**Table of crystals that contain cobalt with their computed degree of spin polarisation near the Fermi level and net spin moment per atom**

For 9 crystals that contain cobalt we calculated the degree of spin polarisation near the Fermi level and net spin moment per atom with MS2 in VASP, and the table collects the results. The mean atomic mass is not a calculated result. It follows directly from the formula.

```
crystal	degree of spin polarisation (%)	mean atomic mass (u)	net moment per atom (μB)
HfCoSi (half-Heusler)	89.56	88.5	0.335
Fe5Co3NiPt (P4mm)	58.52	71.0	2.115
Co2AgIr (P4/mmm)	41.98	104.5	1.259
NbCo (WC type)	32.69	75.9	0.637
CoSi (CsCl type)	31.60	43.5	0.468
TaCo (WC type)	31.42	119.9	0.595
CoRuSiGe (P4mm)	25.81	65.2	0.235
CoCuW6 (Pm-3)	9.39	153.2	0.249
CoNiSiGe (P4mm)	1.29	54.6	0.200
```

The net spin moment per atom spans from 0.200 μB for CoNiSiGe up to 2.115 μB for Fe5Co3NiPt. As a rough pattern, crystals with a higher degree of spin polarisation near the Fermi level also tend to have a larger net spin moment per atom, though not every pair follows it.

HfCoSi and NbCo go against the trend. HfCoSi has the higher degree of spin polarisation near the Fermi level of the two (89.56 % versus 32.69 %), but its net spin moment per atom of 0.335 μB is smaller than the 0.637 μB we get for NbCo. Averaged over the 4 crystals that contain silicon, the net spin moment per atom is 0.309 μB. Over the remaining crystals it is 0.971 μB.